The table below lists the density and volume per atom of 13 crystals of space group R3m that contain phosphorus, as calculated with SevenNet-l3i5 in SevenNet. No calculation was needed for the mean atomic mass, which was derived from the formula of each crystal.

```
crystal     mean atomic mass (u)  density (g/cm³)  volume per atom (Å³)
Al2Ga3As4P                  59.4              4.3                  23.1
Al2Ga3AsP4                  46.2              3.6                  21.3
ZnAlPS                      38.8              3.1                  20.5
AlInAsP                     61.9              4.2                  24.7
MgRhP2                      47.3              3.8                  20.7
In4SbAs2P                   95.2              5.2                  30.6
In5SbAs3P                   95.2              5.2                  30.4
Al2Ga3P5                    41.8              3.3                  20.8
In2PN                       68.7              5.5                  20.5
GaAlP2                      39.7              3.2                  20.8
Ga5SbAs3P                   72.6              5.0                  24.2
AlGa3AsP3                   50.5              3.9                  21.4
Al5SbAs3P                   51.2              3.5                  24.2
```

With almost the same volume per atom (20.5 Å³ against 20.8 Å³), In2PN and GaAlP2 still differed markedly in mean atomic mass (68.7 u against 39.7 u). The table showed a tendency for the mean atomic mass to be higher in crystals where the volume per atom was larger. Compared with In2PN, Al2Ga3AsP4 had a larger volume per atom, 21.3 Å³ against 20.5 Å³, and yet a lower mean atomic mass, 46.2 u against 68.7 u, contrary to the tendency. Splitting the table gave a mean volume per atom of 27.4 Å³ for the 4 crystals that contain antimony and of 21.5 Å³ for the others.